A table of elastic constant C11, volume per atom and estimated Vickers hardness for crystals of space group R3m

Using UPET 0.3.1 with PET-OMAD-S, we obtained the elastic constant C11, volume per atom and estimated Vickers hardness of 10 crystals of space group R3m, listed below.

| crystal | C11 (GPa) | volume per atom (Å³) | estimated Vickers hardness (GPa) |
|---|---|---|---|
| AlGaB2N4 | 417.0 | 8.366 | 20 |
| SiGe9 | 127.3 | 22.464 | 6 |
| Ga3In4As2P5 | 115.5 | 23.897 | 5 |
| Al2In2SbAs3 | 96.4 | 27.090 | 4 |
| In2AsP | 102.9 | 26.782 | 4 |
| Ge7Sn3 | 93.1 | 26.272 | 4 |
| In8As4P3N | 103.5 | 25.352 | 4 |
| GaIn4SbAs4 | 93.3 | 28.311 | 4 |
| InAlSb2 | 84.1 | 31.750 | 4 |
| Ga3In2Sb5 | 77.8 | 30.934 | 3 |

Crystals with a higher elastic constant C11 tend to have a smaller volume per atom. Compare Al2In2SbAs3 and Ge7Sn3: the elastic constant C11 is higher for Al2In2SbAs3 (96.4 GPa against 93.1 GPa), while the volume per atom of Al2In2SbAs3 is larger (27.090 Å³ against 26.272 Å³). On average, the volume per atom is 27.731 Å³ for the 7 crystals that contain indium and 19.034 Å³ for the others.